## Calculated maximum zone-centre phonon frequency without LO shift and minimum direct gap across crystals of two elements

Using LAK in VASP, we calculated the maximum zone-centre phonon frequency without LO shift and minimum direct gap of 8 crystals of two elements, and the results are listed below. For mean atomic mass, the formula is all that is needed, so this column is not a calculated property.

\begin{tabular}{lrrrr}
\hline
crystal & structure & max. phonon at Γ, no LO shift (cm⁻¹) & minimum direct gap (eV) & mean atomic mass (u) \\
\hline
CsBr & CsCl type & 73.25 & 5.259 & 106.4 \\
CsCl & rock salt & 115.56 & 5.300 & 84.2 \\
CsCl & CsCl type & 100.99 & 5.899 & 84.2 \\
InN & rock salt & 254.22 & 1.284 & 64.4 \\
CdO & rock salt & 263.02 & 1.339 & 64.2 \\
SrS & rock salt & 185.18 & 3.610 & 59.8 \\
BaB6 & Pm-3m & 1117.16 & 0.251 & 28.9 \\
BP & wurtzite & 823.91 & 3.097 & 20.9 \\
\hline
\end{tabular}

Crystals with a higher maximum zone-centre phonon frequency without LO shift tend to have a smaller minimum direct gap, though there are exceptions. Exceptions exist. For BP, the maximum zone-centre phonon frequency without LO shift is 823.91 cm⁻¹ and the minimum direct gap 3.097 eV, for InN they are 254.22 cm⁻¹ and 1.284 eV, so the maximum zone-centre phonon frequency without LO shift of BP is higher while its minimum direct gap is larger. The 3 crystals that contain caesium have a mean minimum direct gap of 5.486 eV. The rest average 1.916 eV. For minimum direct gap, the extremes are CsCl (CsCl type) (5.899 eV), with the largest value, and BaB6 (0.251 eV), with the smallest value.